Using GPAW at the PBEsol level, we computed the net spin moments per atom of 11 crystals of four elements. The table collects these results. We did not relax the structures again, since they had already been relaxed with PBE. The column with the mean atomic mass comes straight from the formula, not from the calculations.

```
crystal     structure  mean atomic mass (u)  net moment per atom (μB)
Al5CoPt3Ru       Amm2                 88.02                       0.0
Fe3WMo2Ge2       Pmm2                 86.07                       0.7
Fe4Co2AgAu       Pmmm                 80.76                       1.8
Mn2ZnCdSe4         Pm                 75.44                       1.2
TaCrMo4N6        P3m1                 58.40                       0.0
Co2Ni2SiGe       P3m1                 55.99                       0.0
Sr2TiRuO6        I4/m                 42.02                       0.2
Na2CoSnO4        C2/m                 35.95                       0.4
Li4Fe3MoP4       Amm2                 34.60                       0.2
LuTiB2O6          R-3                 34.05                       0.1
LiFeP2O7         P2_1                 21.52                       0.5
```

The 4 crystals that contain iron have a mean net spin moment per atom of 0.8 μB, the others one of 0.3 μB. We looked for a link between the net spin moment per atom and the mean atomic mass in this table and found none that is clear.